For each of 7 crystals that contain barium, the table gives the effective electron mass, mean nearest-neighbour distance, density and minimum direct gap as calculated with r2SCAN+D3(BJ)-ATM in the unnamed plane-wave code.

```json
[
  {"crystal": "BaSnP2O8 (C2/m)", "electron mass (mₑ)": 0.63, "mean nearest-neighbour distance (Å)": 1.6757, "density (g/cm³)": 4.40, "minimum direct gap (eV)": 4.969},
  {"crystal": "Ba2TaAlO6 (Fm-3m)", "electron mass (mₑ)": 0.92, "mean nearest-neighbour distance (Å)": 2.1434, "density (g/cm³)": 7.63, "minimum direct gap (eV)": 4.147},
  {"crystal": "BaHfAl2O6 (R32)", "electron mass (mₑ)": 0.61, "mean nearest-neighbour distance (Å)": 1.9892, "density (g/cm³)": 7.20, "minimum direct gap (eV)": 3.837},
  {"crystal": "Ba3Ti2SnO9 (Cmmm)", "electron mass (mₑ)": 2.15, "mean nearest-neighbour distance (Å)": 2.1500, "density (g/cm³)": 6.51, "minimum direct gap (eV)": 2.769},
  {"crystal": "Ba2CuO2F (R-3m)", "electron mass (mₑ)": 1.13, "mean nearest-neighbour distance (Å)": 2.2285, "density (g/cm³)": 5.07, "minimum direct gap (eV)": 2.532},
  {"crystal": "BaCaTi2O6 (P4/mmm)", "electron mass (mₑ)": 0.62, "mean nearest-neighbour distance (Å)": 2.0987, "density (g/cm³)": 5.11, "minimum direct gap (eV)": 2.476},
  {"crystal": "Ba3Zr2S7 (I4/mmm)", "electron mass (mₑ)": 0.28, "mean nearest-neighbour distance (Å)": 2.6897, "density (g/cm³)": 4.25, "minimum direct gap (eV)": 1.113}
]
```

The mean nearest-neighbour distance and the minimum direct gap tend to move in opposite directions in this set. Against this trend, Ba3Ti2SnO9 has a minimum direct gap of 2.769 eV, which is larger than the 2.476 eV of BaCaTi2O6, although its mean nearest-neighbour distance of 2.1500 Å is larger than the 2.0987 Å of BaCaTi2O6. In this set, BaSnP2O8 has the largest minimum direct gap and Ba3Zr2S7 the smallest minimum direct gap, with values of 4.969 eV and 1.113 eV.